For 9 films that contain selenium, the surface energy, work function and mean nearest-neighbour distance were calculated with r2SCAN in the unnamed plane-wave code, and the results are collected in the table.

```json
[
  {"crystal": "Cu2GeSe3(010)", "crystal structure": "Cc", "film": "6.0 Å", "surface energy (J/m²)": 0.4, "work function (eV)": 5.3, "mean nearest-neighbour distance (Å)": 2.37},
  {"crystal": "Sn2SeS(11-20)", "crystal structure": "R-3m", "film": "6.3 Å", "surface energy (J/m²)": 0.5, "work function (eV)": 4.1, "mean nearest-neighbour distance (Å)": 2.77},
  {"crystal": "TiSe(11-20)", "crystal structure": "NiAs type", "film": "10.1 Å", "surface energy (J/m²)": 1.0, "work function (eV)": 3.8, "mean nearest-neighbour distance (Å)": 2.52},
  {"crystal": "InAgSe2(100)", "crystal structure": "P4/nmm", "film": "5.9 Å", "surface energy (J/m²)": 0.6, "work function (eV)": 4.9, "mean nearest-neighbour distance (Å)": 2.70},
  {"crystal": "CuSe(110)", "crystal structure": "zinc blende", "film": "7.6 Å", "surface energy (J/m²)": 0.5, "work function (eV)": 5.7, "mean nearest-neighbour distance (Å)": 2.29},
  {"crystal": "Cu3SbSe4(100)", "crystal structure": "I-42m", "film": "5.6 Å", "surface energy (J/m²)": 0.6, "work function (eV)": 5.3, "mean nearest-neighbour distance (Å)": 2.40},
  {"crystal": "FeSe2(100)", "crystal structure": "Pnnm", "film": "16.5 Å", "surface energy (J/m²)": 1.7, "work function (eV)": 4.7, "mean nearest-neighbour distance (Å)": 2.33},
  {"crystal": "IrSnSe(010)", "crystal structure": "P2_1/c", "film": "9.5 Å", "surface energy (J/m²)": 1.2, "work function (eV)": 4.6, "mean nearest-neighbour distance (Å)": 2.48},
  {"crystal": "CsSeO4(001)", "crystal structure": "I4_1/amd", "film": "10.9 Å", "surface energy (J/m²)": 0.1, "work function (eV)": 7.7, "mean nearest-neighbour distance (Å)": 1.89}
]
```

- The largest work function in the table belongs to CsSeO4(001) (7.7 eV), the smallest to TiSe(11-20) (3.8 eV).
- On the whole, the crystals whose work function is larger are those whose mean nearest-neighbour distance is smaller.
- InAgSe2(100) and IrSnSe(010) go against this tendency. The work function of InAgSe2(100) is larger (4.9 eV against 4.6 eV), while its mean nearest-neighbour distance is larger: 2.70 Å against 2.48 Å.
- Cu3SbSe4(100) is another exception: it has the larger work function (5.3 eV against 4.7 eV for FeSe2(100)), yet its mean nearest-neighbour distance is larger, at 2.40 Å compared with 2.33 Å.